Below are 9 point defects in crystals that contain nitrogen with their substitution energy, distance to the site's neighbours and change in volume per atom, each calculated in UPET 0.3.1 using PET-OMat-S.

```
crystal,crystal structure,defect,substitution energy (eV),mean distance to neighbours (Å),change in volume (%)
YSc5N6,P2/m,"S-doped, cell of 24 atoms",0.696,2.4548,4.02
YSc2AlN4,P2/m,"Zr-doped, cell of 32 atoms",-0.973,2.2297,-1.59
Ti6CN5,Cmmm,"Cr-doped, cell of 24 atoms",2.836,2.1085,-0.91
MgGa2SiN4,I-42m,"Cd-doped, cell of 40 atoms",2.956,2.2142,2.13
AlGaB2N4,Cm,"Mg-doped, cell of 32 atoms",0.986,1.9474,0.78
BeSiN2,Pna2_1,"Ge-doped, cell of 32 atoms",2.525,1.8557,1.25
Sc7AlN8,Cmmm,"Mg-doped, cell of 32 atoms",3.005,2.3078,-0.31
HfTi2CN2,P-3m1,"W-doped, cell of 24 atoms",2.451,2.1992,0.25
Al3GaIn2N6,P3m1,"Hg-doped, cell of 36 atoms",5.635,2.2888,2.94
```

Sorted by change in volume per atom, the crystals show no clear pattern in substitution energy. The highest substitution energy belongs to Hg-doped Al3GaIn2N6 (5.635 eV), the lowest to Zr-doped YSc2AlN4 (−0.973 eV). Splitting the table gives a mean substitution energy of 0.909 eV for the 3 crystals that contain scandium and 2.898 eV for the rest. The energies describe neutral defects, with atoms exchanged against the pure elements.